**Computed effective hole mass and band gap for crystals that contain scandium**

With PW91 in GPAW, the effective hole mass and band gap were calculated for 11 crystals that contain scandium. The table collects the results. These calculations start from structures that had already been relaxed with PBE. Unlike the other columns, the mean atomic mass was not calculated but taken from the formula.

\begin{tabular}{lrrrr}
\hline
crystal & structure & hole mass (mₑ) & mean atomic mass (u) & band gap (eV) \\
\hline
ScAl2GaN4 & Cm & 2.2 & 28.1 & 2.96 \\
ScAlCl6 & R-3 & 0.9 & 35.6 & 2.88 \\
ScAlBr4Cl2 & P-1 & 0.8 & 57.8 & 2.03 \\
ScAlBr5Cl & P1 & 0.8 & 63.4 & 1.99 \\
ScAlBr6 & R-3 & 0.6 & 68.9 & 1.97 \\
ScAlBr2Cl4 & P-1 & 1.1 & 46.7 & 1.96 \\
Sc5AlIn2N8 & P3m1 & 1.0 & 37.1 & 1.50 \\
ScTlS2 & P6\_3/mmc & 0.3 & 78.4 & 0.93 \\
Y2ScInN4 & I-4m2 & 0.4 & 49.2 & 0.87 \\
Sc5InN6 & P2/m & 0.5 & 35.3 & 0.58 \\
Sc2GaInS6 & P-3m1 & 0.2 & 46.7 & 0.37 \\
\hline
\end{tabular}

Sorting by band gap brings out a trend: the effective hole mass is mostly larger where the band gap is larger, even if not in every case. Against this tendency, ScAlBr4Cl2 has a larger band gap than ScAlBr2Cl4 (2.03 eV against 1.96 eV) but a smaller effective hole mass (0.8 mₑ against 1.1 mₑ). At the top end of the effective hole mass range stands ScAl2GaN4 with 2.2 mₑ. The bottom end is Sc2GaInS6 with 0.2 mₑ. For the crystals that contain aluminium, 7 in number, the mean effective hole mass is 1.1 mₑ. The rest come to 0.3 mₑ.

The band gaps here come from PW91, which usually gives smaller values than are measured. As with any set of calculations of this kind, it remains open whether every crystal can be made. Some are known only on paper.